### Calculated work function, density of states near the Fermi level, surface energy and mean nearest-neighbour distance for films that contain cobalt

Using GPAW with PBEsol, the work function, density of states near the Fermi level, surface energy and mean nearest-neighbour distance of 12 films that contain cobalt were calculated, and they are listed in the following table.

```
crystal	crystal structure	film	work function (eV)	DOS within 0.2 eV of the Fermi level (states/eV per atom)	surface energy (J/m²)	mean nearest-neighbour distance (Å)
CoB(100)	Pnma	5.1 Å	4.43	0.783	3.48	1.90
Be2GaCo4Ge(11-20)	R-3m	9.6 Å	5.00	0.668	2.40	2.32
ScCo2Si2(100)	I4/mmm	5.6 Å	4.53	0.759	2.56	2.33
Co2NiCu(100)	I4/mmm	3.4 Å	4.80	1.154	2.38	2.33
FeCo2Ge(110)	Heusler	4.0 Å	4.74	0.895	1.99	2.37
AlCo(110)	CsCl type	8.0 Å	4.95	0.736	2.44	2.42
Al4Co3Ru(110)	P4/mmm	6.1 Å	4.90	1.025	2.46	2.44
BaCo2As2(101)	I4/mmm	11.1 Å	4.08	0.830	1.04	2.45
Al2CoAg(110)	P4/mmm	6.0 Å	4.79	0.705	1.67	2.52
CoSn(10-10)	P6/mmm	10.5 Å	4.39	0.859	1.68	2.54
HfCo(110)	CsCl type	11.0 Å	4.03	0.775	1.88	2.61
CoAg2Sn(100)	P4/nmm	8.2 Å	4.52	0.882	1.32	2.64
```

The surface energy of CoB(100), 3.48 J/m², is the highest value in the table, and that of BaCo2As2(101), 1.04 J/m², is the lowest. Crystals with a higher surface energy mostly have a smaller mean nearest-neighbour distance. Al4Co3Ru(110) goes against this tendency: its surface energy is higher than that of Co2NiCu(100) (2.46 J/m² against 2.38 J/m²), yet its mean nearest-neighbour distance is larger (2.44 Å against 2.33 Å).